### Calculated Young's modulus and density of states near the Fermi level of crystals that contain carbon

We calculated the Young's modulus and density of states near the Fermi level of 9 crystals that contain carbon with rev-vdW-DF2, using CP2K, and the results are collected in the following table.

| crystal | structure | Young's modulus (GPa) | DOS within 0.2 eV of the Fermi level (states/eV per atom) |
|---|---|---|---|
| TaC | rock salt | 562.80 | 0.30 |
| HfTaC2 | P4/mmm | 529.55 | 0.26 |
| TiNbCN | P4/mmm | 480.58 | 0.38 |
| HfNbCN | P4/mmm | 458.98 | 0.35 |
| ZrNbCN | P4/mmm | 439.81 | 0.37 |
| ZrTiC2 | P4/mmm | 408.89 | 0.16 |
| ZrC | rock salt | 408.71 | 0.15 |
| WC | wurtzite | 180.36 | 0.24 |
| TiSiC2 | P-6m2 | 152.85 | 0.11 |

Among the crystals considered, TiNbCN has the highest density of states near the Fermi level (0.38 states/eV per atom) and TiSiC2 the lowest (0.11 states/eV per atom). Crystals with a higher density of states near the Fermi level tend to have a higher Young's modulus as well.

An exception is ZrNbCN: its density of states near the Fermi level (0.37 states/eV per atom) is higher than that of HfTaC2 (0.26 states/eV per atom), yet its Young's modulus (439.81 GPa) is lower than that of HfTaC2 (529.55 GPa). Down the group, the density of states near the Fermi level decreases at each step: TiNbCN 0.38 states/eV per atom, ZrNbCN 0.37 states/eV per atom, HfNbCN 0.35 states/eV per atom. Those 3 crystals that contain niobium show a mean density of states near the Fermi level of 0.37 states/eV per atom, whereas the others show 0.20 states/eV per atom.